Calculated maximum zone-centre phonon frequency without LO shift, minimum optical phonon frequency and mean nearest-neighbour distance of 9 crystals of three elements are collected in the table. All values were obtained with PBE in GPAW 26.7.0.

| crystal | structure | max. phonon at Γ, no LO shift (cm⁻¹) | min. optical phonon at Γ (cm⁻¹) | mean nearest-neighbour distance (Å) |
|---|---|---|---|---|
| YAlO3 | I4/mcm | 774 | −180.7 | 1.98 |
| LiAlO2 | R-3m | 706 | 242.9 | 1.99 |
| LiAl5S8 | F-43m | 459 | 116.4 | 2.34 |
| LuTaS2 | P-6m2 | 397 | −33.2 | 2.54 |
| Ta2AsP | Imm2 | 376 | 126.5 | 2.56 |
| LiAl2Ir | Heusler | 437 | 201.1 | 2.62 |
| Hg2SeS | P3m1 | 227 | 22.7 | 2.63 |
| HgCdSe2 | R3m | 170 | 27.5 | 2.69 |
| Li2ZnAl | Heusler | 379 | 130.9 | 2.70 |

Crystals with a larger mean nearest-neighbour distance tend to have a lower maximum zone-centre phonon frequency without LO shift. Li2ZnAl departs from this trend. Its mean nearest-neighbour distance is larger than that of Hg2SeS (2.70 Å against 2.63 Å), yet its maximum zone-centre phonon frequency without LO shift is higher (379 cm⁻¹ against 227 cm⁻¹). The mean nearest-neighbour distance is largest for Li2ZnAl (2.70 Å) and smallest for YAlO3 (1.98 Å). Negative entries in the table denote imaginary phonon frequencies, which indicate that the structure is not stable in this form.